For 18 films that contain silicon I give here the mean nearest-neighbour distance and surface energy. The values come from my own calculations with MACE-MPA-0+D3(BJ), run in MACE 0.3.16.

```
crystal,crystal structure,film,mean nearest-neighbour distance (Å),surface energy (J/m²)
Si2N2O(010),Cmc2_1,5.5 Å,1.636,2.196
Sc2Si2O7(110),C2/m,10.2 Å,1.716,1.147
NbSi2BiO8(100),I-4m2,3.4 Å,1.734,0.892
Ge2SiN4(010),P2_1/m,4.6 Å,1.736,2.280
HfSiO4(100),Pmn2_1,4.5 Å,1.746,1.721
ZnSiO3(11-20),R3m,9.4 Å,1.755,0.118
SiGeO4(100),P-42_1m,6.5 Å,1.776,1.395
TiSiO4(010),Cmmm,6.2 Å,1.786,0.991
SnSiO4(010),Cmmm,16.1 Å,1.853,1.518
TiSiC2(11-20),P3m1,8.1 Å,1.856,2.403
HfTiSi2C4(11-20),P3m1,6.5 Å,1.873,1.707
HfSiC2(11-20),R3m,8.3 Å,1.926,1.327
CoIrSi2(001),P2_1,13.7 Å,2.348,2.571
Si3Ge6SnPb2(10-10),P31m,12.4 Å,2.492,0.692
ZrPtSi(001),Pnma,15.1 Å,2.556,2.813
CdAg2SiTe4(100),I-42m,12.5 Å,2.619,0.609
SrSi2(001),P4_132,4.9 Å,2.633,0.998
Mg4SiGe(101),P4/mmm,10.9 Å,2.680,0.921
```

Sorting the crystals by mean nearest-neighbour distance brings no clear order into their surface energy. A near match in mean nearest-neighbour distance (1.716 Å for Sc2Si2O7(110), 1.736 Å for Ge2SiN4(010)) does not bring a match in surface energy, which is 1.147 J/m² and 2.280 J/m² respectively.